# Calculated mean nearest-neighbour distance and surface energy of films that contain oxygen

For each of 9 films that contain oxygen, the table gives mean nearest-neighbour distance and surface energy. Values are results of SevenNet-0 calculations carried out with SevenNet 0.13.0.

```json
[
  {"crystal": "NaTmO2(001)", "crystal structure": "I4_1/amd", "film": "7.7 Å", "mean nearest-neighbour distance (Å)": 2.22, "surface energy (J/m²)": 0.77},
  {"crystal": "LaYO3(010)", "crystal structure": "P2_1/m", "film": "3.8 Å", "mean nearest-neighbour distance (Å)": 2.20, "surface energy (J/m²)": 0.87},
  {"crystal": "In2O3(010)", "crystal structure": "Pbcn", "film": "11.1 Å", "mean nearest-neighbour distance (Å)": 2.14, "surface energy (J/m²)": 1.13},
  {"crystal": "CaZrO3(100)", "crystal structure": "Pnma", "film": "8.7 Å", "mean nearest-neighbour distance (Å)": 2.11, "surface energy (J/m²)": 1.10},
  {"crystal": "MgZnO2(100)", "crystal structure": "Pmmn", "film": "6.0 Å", "mean nearest-neighbour distance (Å)": 1.97, "surface energy (J/m²)": 1.65},
  {"crystal": "LuTaO4(010)", "crystal structure": "Pc", "film": "5.1 Å", "mean nearest-neighbour distance (Å)": 1.97, "surface energy (J/m²)": 0.75},
  {"crystal": "YNbO4(001)", "crystal structure": "P2/c", "film": "8.0 Å", "mean nearest-neighbour distance (Å)": 1.96, "surface energy (J/m²)": 0.82},
  {"crystal": "InCu3O2(0001)", "crystal structure": "R-3m", "film": "6.5 Å", "mean nearest-neighbour distance (Å)": 1.92, "surface energy (J/m²)": 0.24},
  {"crystal": "Y2Si2O7(110)", "crystal structure": "C2/m", "film": "16.3 Å", "mean nearest-neighbour distance (Å)": 1.75, "surface energy (J/m²)": 0.98}
]
```

Within this set, the surface energy does not follow the mean nearest-neighbour distance in any evident way. With almost equal mean nearest-neighbour distances, 1.97 Å for MgZnO2(100) and 1.96 Å for YNbO4(001), the two crystals differ clearly in surface energy, at 1.65 J/m² and 0.82 J/m².